### Table of ionisation energy, band gap and electron affinity for films that contain caesium

This table holds calculated values for 7 films that contain caesium. It gives their ionisation energy, band gap and electron affinity. HSE06@PBE in GPAW was used. The geometries used here were relaxed with another method, LDA.

```
crystal         crystal structure    film  ionisation energy (eV)  band gap (eV)  electron affinity (eV)
Cs2ZrF6(10-10)              P-3m1   5.4 Å                    8.94            8.4                   0.579
CsCl(110)               CsCl type  11.2 Å                    6.44            5.7                   0.729
CsPbBr3(010)                 Pnma   4.5 Å                    6.41            4.1                   2.354
Cs2GeCl6(111)               Fm-3m  17.1 Å                    7.50            3.5                   4.010
Cs2TeCl6(111)               Fm-3m  17.4 Å                    6.43            3.2                   3.185
CsICl2(11-20)                R-3m   9.0 Å                    6.37            3.2                   3.184
CsKO(110)            half-Heusler  11.7 Å                    3.34            2.3                   1.021
```

The ionisation energy and the band gap tend to rise together. A higher ionisation energy mostly goes with a larger band gap. One exception is Cs2GeCl6(111). It has a higher ionisation energy than CsCl(110) (7.50 eV against 6.44 eV), but a smaller band gap (3.5 eV against 5.7 eV). Compare CsCl(110) (ionisation energy 6.44 eV) with CsICl2(11-20) (ionisation energy 6.37 eV). The ionisation energy is nearly the same. The band gap is not: 5.7 eV against 3.2 eV.